Data on sheets that contain bromine: work function and mean nearest-neighbour distance

For 12 sheets that contain bromine, the work function and mean nearest-neighbour distance were calculated with PBE+D3(BJ) using GPAW, and the results are given below.

```
crystal             form  work function (eV)  mean nearest-neighbour distance (Å)
LaBr2           2 layers                4.05                                3.039
ZrHfAs2Br2  single layer                4.86                                2.678
ZrPbPBr     single layer                4.22                                2.660
Ta3Br8      single layer                4.06                                2.630
Nb3Br8      single layer                4.38                                2.625
WAsBr       single layer                4.35                                2.605
ZrTiAs2Br2      2 layers                4.88                                2.587
TiBr3           2 layers                4.94                                2.545
TiPBr       single layer                5.46                                2.479
TiBrO       single layer                4.77                                2.181
YCBr        single layer                4.54                                2.174
GaCBr       single layer                5.47                                2.076
```

The largest work function in the table belongs to GaCBr, at 5.47 eV, and the smallest to LaBr2, at 4.05 eV. Across the table, the mean nearest-neighbour distance tends to be smaller in crystals whose work function is larger. Compare ZrHfAs2Br2 and WAsBr: the work function is 4.86 eV for ZrHfAs2Br2 and 4.35 eV for WAsBr, while the mean nearest-neighbour distance is 2.678 Å and 2.605 Å. So the crystal with the larger work function here has the larger mean nearest-neighbour distance. ZrTiAs2Br2 compared with YCBr gives a second exception. Its work function is larger (4.88 eV against 4.54 eV), and its mean nearest-neighbour distance is nevertheless larger (2.587 Å against 2.174 Å). The 4 crystals that contain titanium have a mean work function of 5.01 eV, the others one of 4.49 eV.